## Calculated electron affinity, minimum direct gap and ionisation energy of films that contain cadmium

Calculations with HSE06@PBE in GPAW 26.7.0 provided the electron affinity, minimum direct gap and ionisation energy of 17 films that contain cadmium, which are listed in the table below. The geometries had been optimized with PBE prior to the calculations reported here.

```
crystal               crystal structure                     film  electron affinity (eV)  minimum direct gap (eV)  ionisation energy (eV)
Cd2As2O7(110)                      C2/m                   11.1 Å                   5.137                    3.745                   8.611
CdZnS2(11-20)                       R3m                    8.0 Å                   3.857                    2.934                   6.792
ZnCdSeS(11-20)                     P3m1                    6.2 Å                   3.733                    2.940                   6.673
Cd4Se3S(010)                         Cm                    4.3 Å                   3.602                    2.975                   6.576
CdS(110)                    zinc blende                    6.3 Å                   3.975                    2.596                   6.572
Cd3SeS2(11-20)                     P3m1                    4.3 Å                   3.688                    2.866                   6.554
Cd7Se2S5(110)                         –  15 Å, Se at the surface                   4.338                    2.007                   6.345
MgCdTe2(11-20)                     P3m1                    9.3 Å                   3.435                    2.673                   6.109
MgZnCdTe3(11-20)                   P3m1                    9.1 Å                   3.448                    2.474                   5.921
CdTe(11-20)                    wurtzite                    9.4 Å                   3.663                    2.205                   5.868
Cd3TeSeS(100)                      Imm2                    6.6 Å                   3.968                    1.899                   5.867
Sr3Cd3Ge3Te8Se4(100)                  –  13 Å, Se at the surface                   4.513                    1.258                   5.771
Cd3Te2S(100)                      I-4m2                    6.8 Å                   3.901                    1.860                   5.761
BeCdHgTe3(11-20)                   P3m1                    6.7 Å                   3.686                    1.975                   5.661
MgCdO2(110)                      P4/mmm                    9.2 Å                   3.617                    3.331                   5.441
CdHgTeS(11-20)                        –   8 Å, Te at the surface                   3.928                    1.379                   5.307
BaCdSbF(100)                     P4/nmm                    4.6 Å                   2.814                    1.198                   4.010
```

With 3.745 eV, the minimum direct gap of Cd2As2O7(110) is the largest in the table. That of BaCdSbF(100), 1.198 eV, is the smallest. For most pairs of crystals, the one with the higher ionisation energy also has the larger minimum direct gap. The trend does not hold for Cd7Se2S5(110) and MgCdO2(110). Although the ionisation energy of Cd7Se2S5(110) is higher, at 6.345 eV compared with 5.441 eV, its minimum direct gap is smaller: 2.007 eV against 3.331 eV. A mean minimum direct gap of 1.965 eV is found for the 8 crystals that contain tellurium, compared with 2.732 eV for the rest.